For 20 crystals that contain carbon, the table shows the minimum optical phonon frequency, transverse speed of sound, elastic constant C33 and elastic constant C44. These were obtained from PET-OMat-S calculations in UPET.

```
crystal     structure  min. optical phonon at Γ (cm⁻¹)  transverse speed of sound (km/s)  C33 (GPa)  C44 (GPa)
CsLu2AsC         P4mm                            43.47                              1.58      37.22        5.9
Lu2MgC2         P-3m1                           135.00                              2.32     170.57      104.3
Zr2VC        P6_3/mmc                            42.32                              2.69     163.22       35.5
TiMoC          I4_1md                           147.48                              2.82     256.88       50.5
TiNbSiC           R3m                           162.71                              2.95     277.34       27.6
HfSi3Ge2C2       P3m1                            58.95                              2.96     197.17       44.6
ZrTaAlC         P-3m1                            63.97                              3.45     263.07      106.7
TaCrAlC        P6_3mc                            67.12                              3.51     257.15      124.5
ZrHf6C4N3         R3m                            59.45                              3.65     428.36      172.6
HfCrCN            R3m                           140.65                              3.74     379.67      135.3
HfVWC3           P3m1                            94.13                              3.93     500.07      209.6
V3WSi2C2         P3m1                            98.75                              4.01     335.13      162.5
NbW2CN2         P-6m2                           138.40                              4.14     737.23      203.0
Si14SnC         P-42m                            84.75                              4.52     140.99       69.5
Si8GeC            R3m                            72.90                              4.54     207.61       55.7
Al4SeC2S          I-4                           161.77                              4.59     157.29       93.1
HfTi4C2N3         R3m                           101.24                              4.83     456.74      170.5
Ti6VC2N5          R3m                           100.86                              5.57     461.82      178.4
TiVC2          P4/mmm                           291.95                              6.03     587.63      177.6
Si6SnC7         I-4m2                           115.20                              6.37     343.64      192.8
```

Crystals with a higher elastic constant C44 mostly have a higher transverse speed of sound as well. There are exceptions. Compare ZrHf6C4N3 with Al4SeC2S. The elastic constant C44 is higher for ZrHf6C4N3 (172.6 GPa) than for Al4SeC2S (93.1 GPa). Still, the transverse speed of sound of ZrHf6C4N3 is lower, at 3.65 km/s against 4.59 km/s. The transverse speed of sound ranges from 1.58 km/s for CsLu2AsC to 6.37 km/s for Si6SnC7.